# Density and volume per atom of crystals of space group R32 from calculation

For 10 crystals of space group R32, the density and volume per atom listed here were calculated with PBE, using the unnamed code. Only the mean atomic mass was not calculated, since it follows directly from the formula.

```
crystal   mean atomic mass (u)  density (g/cm³)  volume per atom (Å³)
Mg3O2                       21            1.438                 24.22
Mg5Te                       42            2.897                 23.80
C                           12            3.123                  6.39
V3Al13                      31            3.366                 15.53
Y                           89            3.849                 38.36
CsPbCl3                     89            3.928                 37.75
Ti5Si                       45            4.533                 16.33
Ge                          73            5.105                 23.63
In                         115            6.347                 30.04
CdSn2Te3                   122            6.396                 31.70
```

With 6.396 g/cm³, CdSn2Te3 has the highest density in the table, and Mg3O2 has the lowest, at 1.438 g/cm³. Broadly, the density and the mean atomic mass move in the same direction: the higher the one, the higher the other, with some exceptions.

An exception appears with Ti5Si and Y. Although Ti5Si has the higher density (4.533 g/cm³ against 3.849 g/cm³), its mean atomic mass of 45 u is lower than the 89 u of Y. Density is mean atomic mass over volume per atom, so Y, whose atoms occupy 38.36 Å³ against 16.33 Å³, is less dense than Ti5Si even though its atoms are heavier.